### Elastic constant C13 and longitudinal speed of sound computed for crystals of two elements

Below are calculated values of the elastic constant C13 and longitudinal speed of sound for 13 crystals of two elements, obtained with EAM in LAMMPS 22 Jul 2025.

| crystal | C13 (GPa) | longitudinal speed of sound (km/s) |
|---|---|---|
| Ti2Al3 (R-3m) | 47.0 | 5.3 |
| TiCu (P3m1) | 65.0 | 4.9 |
| Ni2Pd (P-6m2) | 80.6 | 4.5 |
| Mg3Ag13 (P4mm) | 81.2 | 3.7 |
| Al5Ag3 (P4/mmm) | 87.0 | 4.9 |
| Co5Cu3 (P-6m2) | 89.5 | 5.1 |
| FeCo3 (P-3m1) | 97.7 | 5.2 |
| CoAg (NiAs type) | 100.3 | 4.7 |
| AgAu4 (R-3m) | 118.6 | 3.3 |
| Ag2Au7 (P-31m) | 121.6 | 3.3 |
| Ti3Co4 (I4/mmm) | 131.4 | 5.5 |
| FePd4 (R-3m) | 132.7 | 4.8 |
| TaW3 (P4_2/mmc) | 137.6 | 4.7 |

Across this set, knowing the longitudinal speed of sound of a crystal says little about its elastic constant C13.